**Calculated density and volume per atom of crystals of two elements**

The following 6 crystals of two elements are listed with their density and volume per atom, as calculated with PBE in the unnamed program. The mean atomic mass follows from the formula alone and does not come from the calculations.

| crystal | density (g/cm³) | mean atomic mass (u) | volume per atom (Å³) |
|---|---|---|---|
| InCl (Cmcm) | 3.98 | 75 | 31.3 |
| Ga3O4 (Fd-3m) | 5.68 | 39 | 11.4 |
| TiGe2 (Cmcm) | 6.52 | 64 | 16.4 |
| TiGe2 (Fddd) | 6.62 | 64 | 16.2 |
| Ag2Se (antifluorite) | 7.32 | 98 | 22.3 |
| MoSn2 (P6_222) | 9.27 | 111 | 19.9 |

The volume per atom ranges from 11.4 Å³ for Ga3O4 to 31.3 Å³ for InCl. As a rule, the crystals with the larger volume per atom are also those whose mean atomic mass is higher. The trend does not hold everywhere. Compared with MoSn2, InCl has a larger volume per atom (31.3 Å³ against 19.9 Å³), but its mean atomic mass is lower (75 u against 111 u).